### Crystals that contain tellurium: density, formation energy and mean nearest-neighbour distance

Calculated density, formation energy and mean nearest-neighbour distance are given for 10 crystals that contain tellurium. The calculations used PBE and were run in the unnamed code.

```
crystal,structure,density (g/cm³),formation energy (eV/atom),mean nearest-neighbour distance (Å)
LiGaTe2,R3m,4.50,-0.55,2.6249
ZnTe,wurtzite,5.43,-0.46,2.6753
CoPtTe2,P-3m1,10.60,-0.10,2.6793
Sc2GeTe2S2,I-4m2,4.61,-0.96,2.7002
GeBi2Te2S2,Imm2,5.64,-0.13,2.7044
Mg2ZnCdTe4,Cm,4.55,-0.66,2.7548
La2BeSb2Te,P-6m2,4.66,-0.61,2.7670
Sn2Pb4TeSeS4,Amm2,6.55,-0.45,2.8296
GeSnTe2,Cm,6.03,-0.18,2.9485
LiBiTe2,R-3m,6.52,-0.52,3.0805
```

The formation energy and the density broadly rise together: a higher formation energy usually comes with a higher density. LiGaTe2 and Sc2GeTe2S2 do not follow this tendency. LiGaTe2 has the higher formation energy (-0.55 eV/atom against -0.96 eV/atom), but its density (4.50 g/cm³) is lower than that of Sc2GeTe2S2 (4.61 g/cm³).